Using CP2K with LDA, we computed the lattice parameter c, band gap and density of 10 crystals of space group Pnnm. The table summarizes the results. Unlike the other columns, the mean atomic mass follows directly from the formula.

| crystal | c (Å) | mean atomic mass (u) | band gap (eV) | density (g/cm³) |
|---|---|---|---|---|
| NiSb2 | 3.81 | 100.7 | 0.0 | 8.230 |
| FeSb2 | 3.12 | 99.8 | 0.0 | 8.648 |
| CuSe2 | 3.71 | 73.8 | 0.0 | 6.585 |
| FeSe2 | 3.53 | 71.3 | 0.3 | 7.532 |
| CaBr2 | 4.25 | 66.6 | 4.3 | 3.657 |
| CdCl2 | 3.87 | 61.1 | 2.5 | 4.323 |
| AlSe | 3.77 | 53.0 | 1.4 | 3.484 |
| CaCl2 | 4.09 | 37.0 | 5.2 | 2.384 |
| MnO2 | 2.80 | 29.0 | 0.0 | 5.487 |
| GaHO2 | 2.95 | 25.7 | 3.5 | 5.603 |

Broadly, a larger band gap goes with a lower density in this set. Compare FeSe2 and MnO2: FeSe2 has the larger band gap, 0.3 eV against 0.0 eV, yet its density of 7.532 g/cm³ is higher than the 5.487 g/cm³ found for MnO2. Another exception is GaHO2. Compared with AlSe, it has a larger band gap, 3.5 eV against 1.4 eV, yet a density that is higher, 5.603 g/cm³ against 3.484 g/cm³. The band gaps here come from LDA, which usually gives values smaller than measured ones. Volumes calculated with LDA tend to be slightly smaller than measured ones, which makes the densities slightly too high.